**Calculated lattice parameter a and band gap for crystals of space group P3m1 that contain sulfur**

Below are calculated lattice parameter a and band gap for 12 crystals of space group P3m1 that contain sulfur. Method: LAK, program: VASP. The mean atomic mass column isn't a calculated result. It follows directly from the formula.

\begin{tabular}{lrrr}
\hline
crystal & mean atomic mass (u) & a (Å) & band gap (eV) \\
\hline
NaLiSO & 19 & 3.9856 & 0.5 \\
KLiSO & 24 & 4.3891 & 0.8 \\
RbLiSO & 35 & 4.5986 & 1.0 \\
Mg2SeS & 40 & 4.1220 & 3.9 \\
Mg3ZnSe2S2 & 45 & 4.0745 & 3.0 \\
CsLiSO & 47 & 4.8478 & 1.2 \\
GaCuS2 & 49 & 3.6033 & 0.6 \\
MgZnSeS & 50 & 4.0272 & 2.7 \\
BaTiS3 & 56 & 4.3955 & 0.9 \\
Zn3HgSe2S2 & 77 & 4.0513 & 1.4 \\
CdHg2S3 & 102 & 4.2603 & 0.4 \\
ZnHg3Se2S2 & 111 & 4.2375 & 0.0 \\
\hline
\end{tabular}

Band gap and lattice parameter a show no clear connection in this set of crystals. Splitting the table: 4 crystals contain oxygen, and their mean lattice parameter a is 4.4553 Å, against 4.0964 Å for the remaining ones. With only one element changing down its group, the lattice parameter a goes up step by step: NaLiSO 3.9856 Å, KLiSO 4.3891 Å, RbLiSO 4.5986 Å, CsLiSO 4.8478 Å. Of all the crystals here, GaCuS2 has the smallest lattice parameter a, 3.6033 Å, and CsLiSO the largest, 4.8478 Å.